Table of bulk modulus and Debye temperature for crystals of four elements

The bulk modulus and Debye temperature in this table rest on calculations with PET-OMat-S in UPET and cover 16 crystals of four elements.

\begin{tabular}{lrrr}
\hline
crystal & structure & bulk modulus (GPa) & elastic Debye temperature (K) \\
\hline
Cd4TeSeS2 & Amm2 & 44 & 182.81 \\
HfTi3AlN3 & P-3m1 & 188 & 619.09 \\
LaYRh6Sn4 & P6/mmm & 124 & 318.86 \\
Ga5AsP3N & Imm2 & 82 & 413.87 \\
AlFeNiIr & Pmmm & 188 & 379.66 \\
AlInAsP & P3m1 & 62 & 319.29 \\
NaSmNi4Si2 & P-6m2 & 73 & 313.47 \\
Al3NiPtIr & P4mm & 186 & 353.13 \\
Mg3HgTe2Se2 & Pmmm & 50 & 201.41 \\
NiPd3Pt2Si3 & Amm2 & 176 & 233.53 \\
Y2Sc4GaN7 & R3m & 180 & 624.98 \\
PtGe2Te2Se & Imm2 & 40 & 176.30 \\
V4MoAs4C & P3m1 & 167 & 509.71 \\
ZrHf3Si3Ge & Pm & 141 & 380.59 \\
AlFe2SbO6 & R3 & 172 & 572.07 \\
Al2Co4SiGe3 & Cm & 148 & 455.12 \\
\hline
\end{tabular}

Crystals with a higher bulk modulus tend to have a higher Debye temperature as well, though not in every case. One exception involves NiPd3Pt2Si3 and Ga5AsP3N. The bulk modulus of NiPd3Pt2Si3 (176 GPa) exceeds that of Ga5AsP3N (82 GPa), while its Debye temperature (233.53 K) is lower than that of Ga5AsP3N (413.87 K).

Compare HfTi3AlN3 and Al3NiPtIr. Their bulk moduli almost agree, 188 GPa against 186 GPa, but their Debye temperatures differ clearly, 619.09 K against 353.13 K. Among the crystals that contain selenium, 3 in number, the bulk modulus averages 45 GPa. Among the rest it averages 145 GPa.